The table lists the work function and density of states near the Fermi level of 16 films that contain tungsten. All values were calculated with PBE in GPAW 26.7.0. All geometries had been optimized with PBEsol before this work.

```
crystal,crystal structure,film,work function (eV),DOS within 0.2 eV of the Fermi level (states/eV per atom)
TaWN2(11-20),P3m1,9.1 Å,4.220,0.42
TaWMoSi6(001),–,"10 Å, Ta at the surface",4.819,0.43
W5Si5Ge3C2(100),–,"8 Å, C at the surface",4.704,0.47
Co3W2Si10(110),–,"10 Å, W at the surface",4.817,0.49
Ta2WSi6(001),C222,19.6 Å,4.027,0.49
WMo2Si6(001),–,"10 Å, Mo at the surface",4.772,0.50
W5Si5Ge3Sn2(100),–,"8 Å, Sn at the surface",4.555,0.53
NbWC2(110),P4/mmm,4.4 Å,3.862,0.55
TiWSi2Ge2(110),F222,8.2 Å,4.236,0.58
VW2Si6(010),C2/m,4.5 Å,4.479,0.66
TiWSi2(010),–,"8 Å, W at the surface",4.268,0.68
Ta3W2N5(10-10),–,"8 Å, W at the surface",4.477,0.75
W2Mo5(0001),–,"13 Å, Mo at the surface",3.957,0.79
TaW(010),–,"9 Å, Ta at the surface",4.765,0.79
TaWMo2Si8(010),Cmm2,3.9 Å,4.418,1.11
TiTaW2(010),–,"9 Å, Ti at the surface",4.573,1.28
```

The work function ranges from 3.862 eV for NbWC2(110) to 4.819 eV for TaWMoSi6(001). Here, knowing the density of states near the Fermi level says little about the work function.